Computed maximum gap near the Fermi level and substitution energy for a set of cobalt-doped crystals

We begin with a table of 9 cobalt-doped crystals and their maximum gap near the Fermi level and substitution energy. The values come from calculations with HSE06, carried out in the unnamed plane-wave code.

| crystal | crystal structure | defect | max. gap near the Fermi level (eV) | substitution energy (eV) |
|---|---|---|---|---|
| ZnS | R3m | Co-doped, cell of 30 atoms | 3.24 | 0.1 |
| MgAl2O4 | Cmcm | Co-doped, cell of 70 atoms | 3.21 | 4.8 |
| LaAlO3 | R-3c | Co-doped, cell of 40 atoms | 2.95 | 5.1 |
| Si | Cmcm | Co-doped, cell of 60 atoms | 0.55 | 2.1 |
| SiN2 | Pa-3 | Co-doped, cell of 48 atoms | 2.69 | 3.3 |
| Ge | P4_32_12 | Co-doped, cell of 48 atoms | 0.31 | 2.5 |
| AlCuO2 | P6_3/mmc | Co-doped, cell of 32 atoms | 2.75 | 4.2 |
| ZnAl2O4 | spinel | Co-doped, cell of 28 atoms | 4.87 | 0.0 |
| AlAgO2 | P6_3/mmc | Co-doped, cell of 32 atoms | 2.79 | 4.3 |

The maximum gap near the Fermi level of Co-doped ZnAl2O4, 4.87 eV, is the largest in the table, while that of Co-doped Ge, 0.31 eV, is the smallest. Knowing the substitution energy of a crystal here tells us little about its maximum gap near the Fermi level. If we take the 5 crystals that contain oxygen, their mean maximum gap near the Fermi level is 3.31 eV. For the remaining crystals it is 1.70 eV.

The defect energies are for neutral defects, with atoms taken from or returned to the pure elements.